Tabulated transverse speed of sound and elastic constant C13 for crystals that contain arsenic

Collected below are the transverse speed of sound and elastic constant C13 of 21 crystals that contain arsenic, obtained from SevenNet-l3i5 calculations carried out with SevenNet 0.13.0.

```
crystal      structure  transverse speed of sound (km/s)  C13 (GPa)
NbAs            I4_1md                              3.02        139
B5SbAs4            R3m                              3.35         64
Ga2AsP           I-42d                              2.74         51
MgSiAs2          I-42d                              2.41         49
AlB2As3           P3m1                              2.92         47
Al5AsP4            R3m                              3.89         46
AlGa4SbAs4       I-4m2                              2.38         44
In3AgAs2Se2      P-4m2                              1.79         40
CdSnAs2          I-42d                              1.74         40
Al4Sb2AsP          R3m                              2.65         38
Al2SbAs           P3m1                              2.45         37
Al2In4As3P3       P3m1                              2.60         35
Al3InSb3As         R3m                              1.97         33
Ga2InAs2P         P3m1                              2.46         33
GaInAs2           P3m1                              2.18         32
In2SbAs           P3m1                              1.71         29
In4BiAsP2          R3m                              1.88         28
Ga2SbAs           P3m1                              2.06         27
CoHgAsBr          P3m1                              1.00         17
Na3AsSe3           R3c                              1.35         13
Rb3As5O9          P31m                              1.31          6
```

- The transverse speed of sound ranges from 1.00 km/s for CoHgAsBr to 3.89 km/s for Al5AsP4.
- Crystals with a higher transverse speed of sound tend to have a higher elastic constant C13 as well.
- Counter to this trend, the transverse speed of sound of Ga2InAs2P (2.46 km/s) is higher than that of In3AgAs2Se2 (1.79 km/s), and yet the elastic constant C13 of Ga2InAs2P (33 GPa) is lower than that of In3AgAs2Se2 (40 GPa).
- The series Al2SbAs 2.45 km/s, Ga2SbAs 2.06 km/s, In2SbAs 1.71 km/s descends one group of the periodic table, and the transverse speed of sound decreases steadily along it.